### Density of states near the Fermi level, lattice parameter a and maximum zone-centre phonon frequency without LO shift of crystals of the Cu3Au type

We take 6 crystals of the Cu3Au type and compare their density of states near the Fermi level, lattice parameter a and maximum zone-centre phonon frequency without LO shift, calculated with PBE+rVV10L using VASP 6.6.1.

```
crystal  DOS within 0.2 eV of the Fermi level (states/eV per atom)  a (Å)  max. phonon at Γ, no LO shift (cm⁻¹)
La3Pb                                                          1.4  5.055                                   103
La3In                                                          1.4  5.040                                   104
AuSn3                                                          0.4  4.612                                   116
Ag3Au                                                          0.3  4.115                                   163
AuPd3                                                          1.3  3.972                                   202
Cu3Au                                                          0.3  3.762                                   213
```

There is no exception here: the order by lattice parameter a is the reverse of the order by maximum zone-centre phonon frequency without LO shift.